### Computed band gap, mean nearest-neighbour distance and density for crystals that contain oxygen

Calculations with revTPSS, carried out in VASP, provide the band gap, mean nearest-neighbour distance and density of the 10 crystals that contain oxygen listed in the table below.

<table>
<tr><th>crystal</th><th>structure</th><th>band gap (eV)</th><th>mean nearest-neighbour distance (Å)</th><th>density (g/cm³)</th></tr>
<tr><td>KHf2TiO6</td><td>Amm2</td><td>0.455</td><td>2.0645</td><td>6.52</td></tr>
<tr><td>WO3</td><td>ReO3 type</td><td>0.500</td><td>1.9137</td><td>6.87</td></tr>
<tr><td>Cu2O</td><td>Pn-3m</td><td>0.508</td><td>1.8504</td><td>6.09</td></tr>
<tr><td>GeSnO4</td><td>I4_1/a</td><td>1.166</td><td>1.8644</td><td>6.73</td></tr>
<tr><td>HfSn3O6</td><td>P4/mmm</td><td>1.771</td><td>2.2044</td><td>7.66</td></tr>
<tr><td>TiSnPb2O6</td><td>P4/mmm</td><td>1.894</td><td>2.1408</td><td>8.71</td></tr>
<tr><td>Rb2Li2Br2O</td><td>I4/mmm</td><td>2.224</td><td>2.5964</td><td>3.47</td></tr>
<tr><td>BaZr2PbO6</td><td>Amm2</td><td>3.396</td><td>2.1902</td><td>6.99</td></tr>
<tr><td>ZrO2</td><td>I4_1/amd</td><td>4.018</td><td>2.0810</td><td>4.70</td></tr>
<tr><td>ThSiO4</td><td>I4_1/amd</td><td>5.168</td><td>1.7702</td><td>6.61</td></tr>
</table>

There is no evident relation in this table between the band gap of a crystal and its mean nearest-neighbour distance.